**Computed distance to the site's neighbours and change in volume per atom: point defects in crystals that contain antimony**

PBE+D3(BJ) calculations in VASP give the distance to the site's neighbours and change in volume per atom shown below for 9 point defects in crystals that contain antimony.

```
crystal     crystal structure                      defect  mean distance to neighbours (Å)  change in volume (%)
AlIn2SbAs2               P3m1                      25% Cd                             2.66                  -1.2
Sb2SeSI2               P2_1/m                      25% Te                             2.94                  -2.0
SbPO4                  P2_1/m  Si-doped, cell of 24 atoms                             1.65                  -1.4
Sb4Se3SI4                  Pm  Cl-doped, cell of 24 atoms                             2.87                   0.1
BiSbS3                     Cm  Hf-doped, cell of 30 atoms                             2.44                  -1.6
NbSbS4                   P3m1  Zr-doped, cell of 24 atoms                             2.56                   1.9
SbSI                     Pnma  Bi-doped, cell of 24 atoms                             2.74                   0.5
VSbSe4                  P-6m2                      25% Cl                             2.88                   1.1
BiSb3Se6                  R3m                     4.17% P                             2.72                  -1.5
```

No clear link between the change in volume per atom and the distance to the site's neighbours appears here. The distance to the site's neighbours spans from 1.65 Å for Si-doped SbPO4 to 2.94 Å for Sb2SeSI2 with 25% Te.